# Crystals with the antifluorite structure: lattice parameter a and maximum zone-centre phonon frequency without LO shift

This table gives 13 crystals with the antifluorite structure with their lattice parameter a and maximum zone-centre phonon frequency without LO shift, calculated in VASP 6.6.1 with PBEsol.

| crystal | a (Å) | max. phonon at Γ, no LO shift (cm⁻¹) |
|---|---|---|
| Al2Pt | 5.90 | 299 |
| Na2O | 5.53 | 281 |
| Ti2Co | 5.71 | 274 |
| Al2Au | 6.00 | 265 |
| Cu2Ru | 5.65 | 229 |
| Ir2Sb | 6.00 | 229 |
| Ta2Co | 5.87 | 227 |
| Hf2Co | 6.09 | 210 |
| Ta2Ni | 5.88 | 207 |
| Ag2Sn | 6.41 | 155 |
| K2Pt | 7.49 | 119 |
| Sn2Pb | 7.32 | 95 |
| Rb2Te | 8.44 | 83 |

Of all entries, Rb2Te has the largest lattice parameter a, 8.44 Å, and Na2O the smallest lattice parameter a, 5.53 Å. Crystals with a larger lattice parameter a mostly have a lower maximum zone-centre phonon frequency without LO shift, with some exceptions. Al2Pt and Cu2Ru go against this: Al2Pt has the larger lattice parameter a (5.90 Å against 5.65 Å) but the higher maximum zone-centre phonon frequency without LO shift (299 cm⁻¹ against 229 cm⁻¹). Al2Au and Ta2Co give another counterexample. The lattice parameter a of Al2Au, 6.00 Å, is larger than the 5.87 Å of Ta2Co, while the maximum zone-centre phonon frequency without LO shift of Al2Au, 265 cm⁻¹, is higher than the 227 cm⁻¹ of Ta2Co.